## Formation energy and volume per atom across crystals that contain erbium

The rows hold 15 crystals that contain erbium. Their formation energy and volume per atom are calculated values, obtained with PBE in VASP. Mean atomic masses follow from the formulas. They are not results of the calculations.

| crystal | structure | formation energy (eV/atom) | volume per atom (Å³) | mean atomic mass (u) |
|---|---|---|---|---|
| ErV4Be8 | I4/mmm | 0.16 | 12.34 | 34.1 |
| ErCrPb | P-62m | 0.06 | 23.26 | 142.2 |
| SmErFe17 | R3m | 0.00 | 13.49 | 66.7 |
| ErCrFe11 | Imm2 | -0.03 | 12.67 | 64.1 |
| ErCr2Ga3 | Cmcm | -0.10 | 17.07 | 80.1 |
| ErFe4Sb12 | Im-3 | -0.15 | 22.63 | 108.9 |
| Er3Co13C2 | P6/mmm | -0.16 | 12.48 | 71.8 |
| ErMn6Ge2Sn4 | P6/mmm | -0.21 | 16.51 | 85.9 |
| ErMn2Al8Ga2 | Cmcm | -0.27 | 15.92 | 48.6 |
| Er6GaCo2 | Immm | -0.31 | 23.37 | 132.3 |
| ErAlCo | Amm2 | -0.40 | 17.13 | 84.4 |
| ErCrSi3 | P6_3/mmc | -0.43 | 16.26 | 60.7 |
| Er2Fe3Ge5 | Ibam | -0.47 | 16.07 | 86.5 |
| Er4Ga12Fe | Im-3m | -0.51 | 18.40 | 91.9 |
| Er2Ni3Si5 | Ibam | -0.78 | 14.85 | 65.1 |

No crystal in the table exceeds Er6GaCo2 in volume per atom, at 23.37 Å³. None falls below ErV4Be8, at 12.34 Å³. Crystals with a larger volume per atom tend to have a higher mean atomic mass. ErMn2Al8Ga2 and Er3Co13C2 go against this. ErMn2Al8Ga2 has the larger volume per atom (15.92 Å³ against 12.48 Å³) but the lower mean atomic mass (48.6 u against 71.8 u). Here too the tendency fails. The volume per atom of ErCr2Ga3 (17.07 Å³) is larger than that of Er2Fe3Ge5 (16.07 Å³), but the mean atomic mass of ErCr2Ga3 (80.1 u) is lower than that of Er2Fe3Ge5 (86.5 u).